We ran r2SCAN calculations in the unnamed plane-wave code on 11 films that contain titanium, and what you see in the table are the resulting density of states near the Fermi level, mean nearest-neighbour distance and surface energy.

| crystal | crystal structure | film | DOS within 0.2 eV of the Fermi level (states/eV per atom) | mean nearest-neighbour distance (Å) | surface energy (J/m²) |
|---|---|---|---|---|---|
| TiWO4(010) | Cmmm | 6.9 Å | 0.72 | 1.9220 | 1.0 |
| TiIrO4(010) | Cmmm | 9.7 Å | 0.46 | 1.9266 | 1.1 |
| Ti2N(101) | rutile | 7.7 Å | 1.03 | 2.0259 | 2.7 |
| Ti2CN(11-20) | R-3m | 7.5 Å | 0.32 | 2.0490 | 3.4 |
| TiVC2(110) | P4/mmm | 8.4 Å | 0.32 | 2.0502 | 1.4 |
| TiNbB2(010) | Amm2 | 9.8 Å | 0.58 | 2.0599 | 3.7 |
| TiPtSi2(010) | Pmc2_1 | 14.0 Å | 0.53 | 2.3995 | 1.4 |
| TiNbSi4(110) | F222 | 6.2 Å | 0.55 | 2.4358 | 2.5 |
| TiSi2(001) | Fddd | 4.3 Å | 0.67 | 2.4684 | 1.9 |
| TiAl2(010) | Cmmm | 12.2 Å | 0.44 | 2.7180 | 1.7 |
| TiAl(110) | P4/mmm | 16.0 Å | 0.90 | 2.7935 | 1.8 |

The surface energy spans from 1.0 J/m² for TiWO4(010) up to 3.7 J/m² for TiNbB2(010). Mean nearest-neighbour distance and surface energy don't seem to be connected in any clear way for these crystals. For TiVC2(110) and TiNbB2(010) the mean nearest-neighbour distance hardly differs (2.0502 Å and 2.0599 Å), while the surface energy clearly does (1.4 J/m² and 3.7 J/m²).